For 8 crystals of space group P3m1, the band gap, density and volume per atom were calculated with AM05 in SIESTA. The results are given in the following table. The mean atomic mass listed in the table is obtained from the formula and not from the calculations.

| crystal | mean atomic mass (u) | band gap (eV) | density (g/cm³) | volume per atom (Å³) |
|---|---|---|---|---|
| GaAlN2 | 31 | 2.797 | 4.70 | 11.02 |
| Si3PbC4 | 42 | 0.145 | 5.75 | 12.25 |
| YScInN3 | 48 | 1.095 | 6.29 | 12.79 |
| ScInN2 | 47 | 1.552 | 5.22 | 14.94 |
| Si3CO8 | 19 | 4.716 | 2.00 | 15.48 |
| GaInAsN | 68 | 0.000 | 5.90 | 19.24 |
| ZnCd2SeS2 | 72 | 1.269 | 4.90 | 24.47 |
| ZnCd2HgSe2S2 | 89 | 0.150 | 5.71 | 25.93 |

As a rule, though not without exceptions, the crystals with the higher mean atomic mass are also those with the larger volume per atom. This does not hold for Si3PbC4 and Si3CO8. The mean atomic mass is 42 u for Si3PbC4 and 19 u for Si3CO8, whereas the volume per atom is 12.25 Å³ for Si3PbC4 and 15.48 Å³ for Si3CO8, so that the volume per atom of Si3PbC4 is smaller. The largest volume per atom in the table belongs to ZnCd2HgSe2S2 (25.93 Å³). The smallest belongs to GaAlN2 (11.02 Å³).